### Mean nearest-neighbour distance and formation energy across a set of crystals that contain indium

The table below lists the mean nearest-neighbour distance and formation energy of 14 crystals that contain indium. All values were calculated with SevenNet-l3i5 in SevenNet.

```
crystal     structure  mean nearest-neighbour distance (Å)  formation energy (eV/atom)
Nb6AlIn          Pm-3                                2.638                      -0.086
MgZnIn4O8       F-43m                                2.100                      -1.702
InCu2Ag            Pm                                2.686                       0.016
YSc4In3N8          Pm                                2.291                      -1.061
Al3InPN3           Pm                                1.979                      -0.739
ZnIn2PbO6       P-6m2                                2.085                      -1.175
AlInAsP          Pmm2                                2.476                      -0.401
Ga3InN4          P3m1                                1.984                      -0.312
Y2ScAlInN5       Imm2                                2.251                      -1.128
GaInO3             Cm                                1.977                      -1.624
GaInCu2S4         I-4                                2.340                      -0.538
In2AuSn          P3m1                                2.981                      -0.047
AlGaIn2Se6      P-6m2                                2.621                      -0.464
AlInFe2Co4     P4/nmm                                2.499                      -0.202
```

Of the crystals in the table, In2AuSn has the largest mean nearest-neighbour distance, at 2.981 Å, and GaInO3 has the smallest mean nearest-neighbour distance, at 1.977 Å. Crystals with a larger mean nearest-neighbour distance mostly have a higher formation energy as well, although this is a tendency and not a strict rule. An exception is YSc4In3N8: its mean nearest-neighbour distance is larger than that of Ga3InN4 (2.291 Å against 1.984 Å), yet its formation energy is lower (-1.061 eV/atom against -0.312 eV/atom). MgZnIn4O8 and Al3InPN3 also go against the tendency. Although MgZnIn4O8 has a larger mean nearest-neighbour distance than Al3InPN3, at 2.100 Å versus 1.979 Å, the formation energy of MgZnIn4O8 is lower, with -1.702 eV/atom against -0.739 eV/atom for Al3InPN3.

Calculations like these do not show whether all of these crystals can actually be made, and some of them exist only on paper.